### Table of effective hole mass, transverse speed of sound, band gap and shear modulus: crystals of four elements

The following table gives effective hole mass, transverse speed of sound, band gap and shear modulus for 18 crystals of four elements. These are calculated values, obtained with the unnamed code at the PBEsol level.

```json
[
  {"crystal": "WMoSn2O10 (Pm)", "hole mass (mₑ)": 4.376, "transverse speed of sound (km/s)": 1.516, "band gap (eV)": 1.19, "shear modulus (GPa)": 11},
  {"crystal": "TiZn2GeO6 (R3)", "hole mass (mₑ)": 2.717, "transverse speed of sound (km/s)": 4.038, "band gap (eV)": 2.60, "shear modulus (GPa)": 96},
  {"crystal": "TaNbIn2O8 (P2)", "hole mass (mₑ)": 1.974, "transverse speed of sound (km/s)": 3.056, "band gap (eV)": 3.38, "shear modulus (GPa)": 68},
  {"crystal": "SrHf2PbO6 (Imm2)", "hole mass (mₑ)": 1.795, "transverse speed of sound (km/s)": 2.976, "band gap (eV)": 3.39, "shear modulus (GPa)": 81},
  {"crystal": "ScZnAsSe (R3m)", "hole mass (mₑ)": 1.489, "transverse speed of sound (km/s)": 1.643, "band gap (eV)": 1.31, "shear modulus (GPa)": 12},
  {"crystal": "CaLa2SiO6 (R-3)", "hole mass (mₑ)": 1.449, "transverse speed of sound (km/s)": 3.058, "band gap (eV)": 4.22, "shear modulus (GPa)": 56},
  {"crystal": "TiZn4SiO8 (F-43m)", "hole mass (mₑ)": 1.200, "transverse speed of sound (km/s)": 3.330, "band gap (eV)": 2.52, "shear modulus (GPa)": 60},
  {"crystal": "CsRbPb2I6 (Pmn2_1)", "hole mass (mₑ)": 0.758, "transverse speed of sound (km/s)": 1.083, "band gap (eV)": 2.35, "shear modulus (GPa)": 6},
  {"crystal": "Al3GaInN5 (R3m)", "hole mass (mₑ)": 0.652, "transverse speed of sound (km/s)": 4.415, "band gap (eV)": 1.09, "shear modulus (GPa)": 94},
  {"crystal": "LaSc2S4Br (P4/mmm)", "hole mass (mₑ)": 0.612, "transverse speed of sound (km/s)": 2.199, "band gap (eV)": 0.68, "shear modulus (GPa)": 15},
  {"crystal": "Mg2Zn2CdS5 (Imm2)", "hole mass (mₑ)": 0.578, "transverse speed of sound (km/s)": 2.561, "band gap (eV)": 2.05, "shear modulus (GPa)": 23},
  {"crystal": "YBiSeO2 (Cmcm)", "hole mass (mₑ)": 0.574, "transverse speed of sound (km/s)": 2.123, "band gap (eV)": 1.45, "shear modulus (GPa)": 35},
  {"crystal": "Li2Al2Te3Se (C2)", "hole mass (mₑ)": 0.451, "transverse speed of sound (km/s)": 1.852, "band gap (eV)": 2.26, "shear modulus (GPa)": 14},
  {"crystal": "Si3GePb2C6 (P31m)", "hole mass (mₑ)": 0.427, "transverse speed of sound (km/s)": 4.131, "band gap (eV)": 1.18, "shear modulus (GPa)": 118},
  {"crystal": "Al2CuPSe2 (I-4m2)", "hole mass (mₑ)": 0.408, "transverse speed of sound (km/s)": 2.860, "band gap (eV)": 0.92, "shear modulus (GPa)": 33},
  {"crystal": "Al2Ga4P5N (C2)", "hole mass (mₑ)": 0.261, "transverse speed of sound (km/s)": 3.808, "band gap (eV)": 0.87, "shear modulus (GPa)": 55},
  {"crystal": "Mg2ZnCd2Te5 (R3m)", "hole mass (mₑ)": 0.245, "transverse speed of sound (km/s)": 1.674, "band gap (eV)": 1.04, "shear modulus (GPa)": 14},
  {"crystal": "MgSiSbAs (I2_12_12_1)", "hole mass (mₑ)": 0.163, "transverse speed of sound (km/s)": 2.391, "band gap (eV)": 0.56, "shear modulus (GPa)": 22}
]
```

The effective hole mass ranges from 0.163 mₑ for MgSiSbAs to 4.376 mₑ for WMoSn2O10. Crystals whose effective hole mass is larger mostly show a larger band gap as well. WMoSn2O10 and TiZn4SiO8 are an exception: the effective hole mass of WMoSn2O10 is larger (4.376 mₑ against 1.200 mₑ), but its band gap of 1.19 eV is smaller than that of TiZn4SiO8 (2.52 eV). Splitting the table, the 7 crystals that contain oxygen give a mean effective hole mass of 2.012 mₑ and the others 0.549 mₑ. The calculations do not indicate which of these crystals can be made. Some have so far been described only on paper.